## Calculated densities of states near the Fermi level of crystals of space group Fmmm

For this exercise we take 17 crystals of space group Fmmm and tabulate their densities of states near the Fermi level, values that were calculated with PBE using CP2K 2026.2. Before these calculations, the structures were relaxed with PBEsol, a different method. The mean atomic mass is simply obtained from the formula of each crystal, not from the calculations.

| crystal | mean atomic mass (u) | DOS within 0.2 eV of the Fermi level (states/eV per atom) |
|---|---|---|
| AlGaCu | 53 | 0.32 |
| TaW4 | 183 | 0.39 |
| NbW4 | 166 | 0.41 |
| NaSn2 | 87 | 0.41 |
| TaW2 | 183 | 0.44 |
| AlNiCu | 50 | 0.45 |
| Ta2WMo2 | 148 | 0.54 |
| AlCoCu | 50 | 0.56 |
| WMo4 | 114 | 0.59 |
| AlCuRh | 64 | 0.61 |
| TiW4 | 157 | 0.68 |
| FeCoB | 42 | 0.69 |
| Nb2W | 123 | 0.86 |
| Re2W | 185 | 0.90 |
| Ta2W | 182 | 0.92 |
| ScTaFe | 94 | 1.07 |
| Nb6W | 106 | 1.16 |

No clear connection between the density of states near the Fermi level and the mean atomic mass can be read from these values. The density of states near the Fermi level ranges from 0.32 states/eV per atom for AlGaCu up to 1.16 states/eV per atom for Nb6W. The crystals TiW4 and FeCoB have nearly the same density of states near the Fermi level, 0.68 states/eV per atom and 0.69 states/eV per atom, yet their mean atomic mass differs clearly: 157 u against 42 u.